## Results for crystals of space group P3m1: densities of states near the Fermi level

This table holds calculated densities of states near the Fermi level for 17 crystals of space group P3m1. The calculations used LDA and were run in Quantum ESPRESSO. The geometries come from a prior relaxation carried out with r2SCAN. The mean atomic mass is fixed by the formula of each crystal, so it is not an output of the calculations.

```
crystal,DOS within 0.2 eV of the Fermi level (states/eV per atom),mean atomic mass (u)
ZrHfTiN3,0.352,59.9
Ti3VAl2N2,0.546,34.6
Si5C3,0.185,22.1
Ti3NbAl2N2,0.469,39.8
Ge3Sn,0.191,84.1
Ti3VAl2C2,0.431,34.1
In4Au3Sn2,0.358,143.1
Si3GeC2,0.173,30.2
Ge5Sn2C,0.107,76.6
Ga3SbP2,0.037,65.5
Ti2TaSiC4,0.361,44.1
Ti3TaAl2N2,0.444,50.8
Ga2Cu3Ag,0.296,73.0
Si3Sn,0.091,50.7
Ge3Pb,0.336,106.3
Ru3Mo2,0.929,99.0
In2Cu3Ag,0.328,88.0
```

In this set, Ru3Mo2 has the highest density of states near the Fermi level and Ga3SbP2 the lowest density of states near the Fermi level, with values of 0.929 states/eV per atom and 0.037 states/eV per atom. There is no clear trend linking the density of states near the Fermi level to the mean atomic mass in these results. In4Au3Sn2 and Ti2TaSiC4 have nearly the same density of states near the Fermi level (0.358 states/eV per atom and 0.361 states/eV per atom) but clearly different values of the mean atomic mass (143.1 u and 44.1 u). I split the table into the 4 crystals that contain tin and the others. The mean density of states near the Fermi level is 0.187 states/eV per atom in the first group and 0.376 states/eV per atom in the second. Along Ti3VAl2N2 0.546 states/eV per atom, Ti3NbAl2N2 0.469 states/eV per atom, Ti3TaAl2N2 0.444 states/eV per atom, where one element moves down its group, the density of states near the Fermi level falls step by step.